Here we compare 8 films with (110) faces by their band gap and surface energy. All values come from calculations with revPBE in SIESTA.

```
crystal	crystal structure	film	band gap (eV)	surface energy (J/m²)
TiZn2Ni2Au(110)	P4mm	4.2 Å	0.0	1.6
TiN(110)	rock salt	8.9 Å	0.0	2.6
BP(110)	zinc blende	8.0 Å	0.7	1.9
CdBiS2Br(110)	C2/m	7.8 Å	2.0	0.2
LaMgAlAu(110)	F-43m	10.2 Å	0.0	0.8
BeTe(110)	zinc blende	13.9 Å	1.6	0.4
W(110)	bcc	6.8 Å	0.0	3.4
TiO2(110)	C2/m	10.7 Å	2.7	0.5
```

When we move to crystals whose band gap is larger, the surface energy mostly becomes lower. Compare BP(110) with LaMgAlAu(110): the band gap is 0.7 eV for BP(110) and 0.0 eV for LaMgAlAu(110), while the surface energy is 1.9 J/m² and 0.8 J/m². So the crystal with the larger band gap here has the higher surface energy.